Computed maximum zone-centre phonon frequency without LO shift and net spin moment per atom for a set of crystals of two elements

Each row gives the maximum zone-centre phonon frequency without LO shift and net spin moment per atom of one of 6 crystals of two elements, as calculated with RPBE in SIESTA.

```
crystal,structure,"max. phonon at Γ, no LO shift (cm⁻¹)",net moment per atom (μB)
NiF2,rutile,468.6,0.7
CoF2,rutile,436.0,1.0
VF2,rutile,423.2,1.0
CoAg,WC type,209.1,0.9
FeCo,CsCl type,184.0,2.3
CoPt,CsCl type,169.4,1.2
```

Net spin moment per atom and maximum zone-centre phonon frequency without LO shift tend to move in opposite directions in this table. Compare CoF2 with CoAg: net spin moment per atom 1.0 μB against 0.9 μB, maximum zone-centre phonon frequency without LO shift 436.0 cm⁻¹ against 209.1 cm⁻¹. The net spin moment per atom of CoF2 is larger, yet its maximum zone-centre phonon frequency without LO shift is higher. Net spin moment per atom ranges from 0.7 μB for NiF2 to 2.3 μB for FeCo.